**Calculated mean nearest-neighbour distance, Young's modulus, bulk modulus and Poisson's ratio for crystals of space group P4/mmm**

The values in the following table are the mean nearest-neighbour distance, Young's modulus, bulk modulus and Poisson's ratio of 10 crystals of space group P4/mmm. I obtained them from MACE-MPA-0 calculations carried out in MACE.

```
crystal     mean nearest-neighbour distance (Å)  Young's modulus (GPa)  bulk modulus (GPa)  Poisson's ratio
CaMgZr2P4                                  2.68                  135.4               90.62            0.251
TaAlIr2                                    2.66                  324.3              272.34            0.301
TiTa2VC4                                   2.18                  529.5              329.51            0.232
Cu2AgAuSn2                                 2.73                   48.2               71.88            0.388
Ba2TaSbO6                                  2.24                  140.2              110.82            0.289
Mg2InTlH6                                  2.15                   56.1               39.43            0.263
Nb2CoRu                                    2.71                  122.9              200.93            0.398
NbCrN2                                     2.15                  155.3              227.36            0.386
Cs2AuPI6                                   3.09                   23.9               17.28            0.270
NaLaTi2O6                                  2.10                  245.3              189.18            0.284
```

The highest bulk modulus in the table belongs to TiTa2VC4 (329.51 GPa), the lowest to Cs2AuPI6 (17.28 GPa). A higher Young's modulus mostly goes with a higher bulk modulus in this table.

Ba2TaSbO6 has a higher Young's modulus than Nb2CoRu (140.2 GPa against 122.9 GPa), yet its bulk modulus is lower: 110.82 GPa against 200.93 GPa. Averaged over the 3 crystals that contain tantalum, the bulk modulus comes to 237.56 GPa, against 119.53 GPa for the rest.